Table of density of states near the Fermi level, change in volume per atom and distance to the site's neighbours for point defects in crystals that contain nitrogen

For 14 point defects in crystals that contain nitrogen, I calculated the density of states near the Fermi level, change in volume per atom and distance to the site's neighbours with LDA in CP2K. The results are in the table below.

| crystal | crystal structure | defect | DOS within 0.4 eV of the Fermi level (states/eV per atom) | change in volume (%) | mean distance to neighbours (Å) |
|---|---|---|---|---|---|
| AlGaAsN | P3m1 | 25% C | 0.15 | −0.792 | 1.90 |
| Ti4ZnPbN2 | P-6m2 | 12.5% O | 0.57 | −0.097 | 2.08 |
| Ti2AlN | P6_3/mmc | 12.5% Zn | 0.44 | −0.026 | 2.86 |
| Ti2CN | P4/mmm | 25% O | 0.32 | 0.185 | 2.15 |
| MoN | P6_3mc | 12.5% O | 0.37 | 0.250 | 2.21 |
| Ti2N | I4_1/amd | 10% C | 0.46 | 0.577 | 2.05 |
| Al3Ga4BAs4N4 | P3m1 | Se-doped, cell of 32 atoms | 0.10 | 0.596 | 2.38 |
| Zr4Ti4N5 | P-4m2 | 10% C | 0.56 | 0.626 | 2.18 |
| B4AsPN2 | P1 | 25% C | 0.07 | 1.157 | 1.53 |
| Ni2Cu2N | P4/mmm | 25% Al | 0.46 | 1.256 | 1.91 |
| Al2Ga4As3N3 | P3m1 | In-doped, cell of 36 atoms | 0.10 | 1.310 | 2.27 |
| Zr3Ti4N7 | Immm | 12.5% Sn | 0.40 | 2.310 | 2.18 |
| TiMoN2 | P3m1 | 25% P | 0.52 | 10.808 | 2.43 |
| Si3Pb3N8 | C2 | 12.5% S | 0.18 | 10.994 | 2.23 |

At 0.57 states/eV per atom, the density of states near the Fermi level of Ti4ZnPbN2 with 12.5% O is the highest in the table. That of B4AsPN2 with 25% C, at 0.07 states/eV per atom, is the lowest. In this table, the density of states near the Fermi level and the change in volume per atom do not appear to be related in any clear way. Taking separately the 4 crystals that contain arsenic, I find a mean density of states near the Fermi level of 0.11 states/eV per atom, compared with 0.43 states/eV per atom for the other crystals.